**Point defects in crystals that contain carbon, calculated distance to the site's neighbours and change in volume per atom**

For 17 point defects in crystals that contain carbon, the distance to the site's neighbours and change in volume per atom were calculated with r2SCAN, using the unnamed code. The values are given in the table below.

| crystal | crystal structure | defect | mean distance to neighbours (Å) | change in volume (%) |
|---|---|---|---|---|
| Zr2NbC2N | P-3m1 | Ta-doped, cell of 24 atoms | 2.261 | -0.163 |
| TiMo2SiC4 | P3m1 | 25% Ta | 2.046 | 1.427 |
| Zr3Ta2C5 | R-3m | W-doped, cell of 30 atoms | 2.279 | -1.605 |
| HfNbAlC | P-6m2 | 25% Zr | 2.272 | 2.459 |
| Mg2C | antifluorite | Pb-doped, cell of 48 atoms | 2.603 | 2.865 |
| Hf3CN2 | Immm | Cl-doped, cell of 30 atoms | 2.531 | 2.724 |
| HfNbCN | R3m | 7.69% Zr | 2.287 | 0.138 |
| ZnSiCS | R3m | P-doped, cell of 28 atoms | 2.114 | 3.906 |
| Hf4TiC5 | R-3m | Mn-doped, cell of 30 atoms | 2.237 | -1.640 |
| Ta3Nb2C5 | R-3m | Zr-doped, cell of 40 atoms | 2.288 | 0.678 |
| TiV3Al2C2 | P3m1 | Cd-doped, cell of 32 atoms | 2.867 | 1.519 |
| SiC | R3m | 4.76% Bi | 2.215 | 3.413 |
| Hf4CN2 | I-4m2 | Sn-doped, cell of 35 atoms | 2.461 | 1.000 |
| TaNb3C3 | R3m | Zr-doped, cell of 28 atoms | 2.234 | 1.132 |
| CuCSN | R3m | 12.5% Cd | 2.226 | 4.914 |
| VMoC | I-4m2 | 25% W | 2.062 | -0.046 |
| SrC2 | I4/mmm | La-doped, cell of 24 atoms | 2.853 | -2.140 |

CuCSN with 12.5% Cd is found to have the largest change in volume per atom in the table (4.914 %), while La-doped SrC2 has the smallest (-2.140 %). The change in volume per atom and the distance to the site's neighbours do not appear to be related in any clear way here.